We calculated the longitudinal speed of sound and elastic constant C13 of 10 crystals that contain phosphorus with PET-MAD-S 1.6+D3(BJ), using UPET. The results are listed below.

```
crystal	longitudinal speed of sound (km/s)	C13 (GPa)
Al2AsP (R3m)	6.6	37.0
Mg3SbP (P3m1)	4.7	27.5
GaP (wurtzite)	6.0	34.5
In6As5P (P3m1)	4.2	33.4
TaP (I4_1md)	5.3	120.0
Al5SbAs3P (R3m)	5.7	35.1
In5As3P2 (R3m)	4.3	37.5
GaInP2 (P-4m2)	5.3	57.3
Ga3In2As4P (R3m)	4.5	33.0
Al6As5P (P3m1)	6.0	33.1
```

TaP has the highest elastic constant C13 in the table, 120.0 GPa, and Mg3SbP has the lowest elastic constant C13, 27.5 GPa. No clear trend links the longitudinal speed of sound to the elastic constant C13 across these crystals.